### Calculated formation energy, volume per atom and maximum atomic spin moment for a set of crystals that contain boron

The table below lists the formation energy, volume per atom and maximum atomic spin moment of 9 crystals that contain boron. All values were calculated with PBE in VASP 6.6.1.

| crystal | structure | formation energy (eV/atom) | volume per atom (Å³) | max. spin moment of an atom (μB) |
|---|---|---|---|---|
| Mn5Pd15B | P4mm | -0.225 | 14.9 | 4.12 |
| Cr3Fe2B | P4_132 | 0.093 | 10.7 | 1.89 |
| Ca2Fe5B4 | Fmmm | -0.230 | 11.9 | 1.77 |
| Fe4CoB2As | I4/mcm | -0.228 | 10.0 | 1.66 |
| Ta3Co5B2 | P4/mbm | -0.391 | 11.5 | 0.01 |
| V3Mo2B | P4_132 | 0.007 | 13.3 | 0.00 |
| Y2NiB10 | Pbam | -0.513 | 9.8 | 0.00 |
| Sc3Ni5B2 | P4/mbm | -0.513 | 12.4 | 0.00 |
| Cr4Os2B | Fd-3m | 0.175 | 12.2 | 0.00 |

The values given here reveal no systematic dependence of the formation energy on the maximum atomic spin moment. It is known that PBE commonly overestimates volumes by a small margin and correspondingly underestimates densities.